# Table of minimum direct gaps for crystals of four elements

We calculated minimum direct gaps for 10 crystals of four elements. The method was AM05. The program was ABINIT 10.8.3. The results are listed below. Before these calculations, all structures had been relaxed with r2SCAN. The mean atomic mass follows directly from the formula of each crystal.

```
crystal	mean atomic mass (u)	minimum direct gap (eV)
Ti2SiSnO8 (Imm2)	31	1.59
RbScTi2O6 (I-42m)	32	1.92
SiGe2SnO8 (Imm2)	35	1.84
Zr2SiSnO8 (Imm2)	38	2.46
YSc2InN4 (Pmmm)	44	0.70
Sr2HfTiO6 (P4/mmm)	50	2.11
Ba2ZrTiO6 (P4/mmm)	51	2.03
Hf2SiSnO8 (Imm2)	53	2.59
Lu2NbAlO7 (Cm)	53	4.15
ScGe4Bi3Te10 (Pm)	124	0.42
```

The minimum direct gap ranges from 0.42 eV for ScGe4Bi3Te10 to 4.15 eV for Lu2NbAlO7. Sorting by mean atomic mass gives no clear order in minimum direct gap. For the 3 crystals that contain scandium, the minimum direct gap averages 1.01 eV. For all others it averages 2.40 eV. The series Ti2SiSnO8 1.59 eV, Zr2SiSnO8 2.46 eV, Hf2SiSnO8 2.59 eV replaces one element by the next one down its group. Each step raises the minimum direct gap.